Here we have 7 sheets that contain aluminium, and for each one the table lists the mean nearest-neighbour distance and band gap, which we calculated with PBE in VASP.

| crystal | mean nearest-neighbour distance (Å) | band gap (eV) |
|---|---|---|
| AlInCdO4 | 1.972 | 0.3 |
| Al5GaSe3S3 | 2.372 | 2.0 |
| AlInCdS4 | 2.395 | 1.0 |
| AlInCdSe4 | 2.532 | 0.4 |
| TaAlTe2Se2 | 2.629 | 0.0 |
| AlInCdTe4 | 2.752 | 0.2 |
| AlI3 | 2.779 | 2.4 |

So here the band gap doesn't follow the mean nearest-neighbour distance in any obvious way. The mean nearest-neighbour distance spans from 1.972 Å for AlInCdO4 up to 2.779 Å for AlI3. For AlInCdTe4 and AlI3 the mean nearest-neighbour distance hardly differs (2.752 Å and 2.779 Å), while the band gap clearly does (0.2 eV and 2.4 eV).